For 7 crystals that contain magnesium I computed the shear modulus, mean nearest-neighbour distance and elastic constant C12 with HSE06 in VASP, and the results are collected in the table below.

| crystal | structure | shear modulus (GPa) | mean nearest-neighbour distance (Å) | C12 (GPa) |
|---|---|---|---|---|
| MgCdSe2 | P-4m2 | 16.9 | 2.60 | 29.1 |
| SrMg2AsP | P3m1 | 41.4 | 2.73 | 32.6 |
| MgCdS2 | P-4m2 | 19.9 | 2.48 | 34.8 |
| Mg2AlAgSe4 | I-42m | 18.4 | 2.47 | 45.5 |
| MgS | zinc blende | 21.2 | 2.45 | 52.3 |
| MgSiP2 | I-42d | 38.2 | 2.32 | 55.7 |
| MgGa2O4 | spinel | 86.0 | 1.98 | 154.8 |

As a rough rule in this table, the mean nearest-neighbour distance is smaller for crystals whose elastic constant C12 is higher, although not every pair follows it. The trend breaks for SrMg2AsP relative to MgCdSe2, where a higher elastic constant C12 (32.6 GPa rather than 29.1 GPa) comes with a mean nearest-neighbour distance that is larger, namely 2.73 Å rather than 2.60 Å.